**Crystals of two elements: band gaps**

In this experiment 11 crystals of two elements were calculated with TASK in VASP 6.6.1, and their band gaps are set out below. Structural relaxation preceded these calculations and was done with r2SCAN. Only the mean atomic mass is not a computed value. It is given by the formula of each crystal.

| crystal | mean atomic mass (u) | band gap (eV) |
|---|---|---|
| W2Si (P-31m) | 131.9 | 0.0 |
| Ta4Cu3 (P6/mmm) | 130.6 | 0.0 |
| PbS2 (I4/mcm) | 90.4 | 0.9 |
| Zr4O (Pm-3m) | 76.2 | 0.0 |
| FeSe4 (C2/m) | 74.3 | 0.0 |
| ZnSe (P6_3mc) | 72.2 | 2.9 |
| In2S3 (Cc) | 65.2 | 3.0 |
| NiCu5 (C2/m) | 62.7 | 0.0 |
| ZrO2 (Pca2_1) | 41.1 | 5.1 |
| SiS2 (P3_221) | 30.7 | 3.5 |
| Al4C3 (R-3m) | 20.6 | 2.0 |

On the whole, the band gap is smaller where the mean atomic mass is higher. An exception is PbS2: its mean atomic mass is higher than that of NiCu5 (90.4 u against 62.7 u), yet its band gap is larger (0.9 eV against 0.0 eV).